### Table of minimum direct gap, effective hole mass and effective electron mass for crystals of four elements

Here we look at 7 crystals of four elements. Their minimum direct gap, effective hole mass and effective electron mass were calculated in SIESTA with PBEsol+U, and the table below shows the results. Unlike the other columns, the mean atomic mass was not calculated but simply follows from the formula of each crystal.

| crystal | minimum direct gap (eV) | mean atomic mass (u) | hole mass (mₑ) | electron mass (mₑ) |
|---|---|---|---|---|
| HfTiPb2O6 (Imm2) | 2.6 | 73.68 | 0.48 | 0.279 |
| Ti2SnPb3O9 (Cmmm) | 2.5 | 65.34 | 0.50 | 0.341 |
| TiSnPb2O6 (R3m) | 2.5 | 67.70 | 0.71 | 0.359 |
| TiSnPb2O6 (P4mm) | 2.1 | 67.70 | 0.70 | 0.409 |
| ScIn2Cu3O6 (P-3m1) | 1.2 | 46.77 | 5.31 | 0.442 |
| GaIn2Cu3O6 (P-3m1) | 1.2 | 48.83 | 2.56 | 0.389 |
| LiLaV2O7 (I-4m2) | 1.0 | 32.70 | 1.34 | 0.505 |

The effective electron mass is largest for LiLaV2O7, at 0.505 mₑ, and smallest for HfTiPb2O6, at 0.279 mₑ. On the whole, the minimum direct gap falls as the effective electron mass rises: where the effective electron mass is larger, the minimum direct gap is usually smaller. You can see an exception in TiSnPb2O6 (P4mm) and GaIn2Cu3O6: TiSnPb2O6 (P4mm) has the larger effective electron mass of the two, 0.409 mₑ compared with 0.389 mₑ, and still its minimum direct gap (2.1 eV) is larger than that of GaIn2Cu3O6 (1.2 eV).

Keep in mind that these calculations say nothing about whether every crystal here can be made, and some are known only on paper.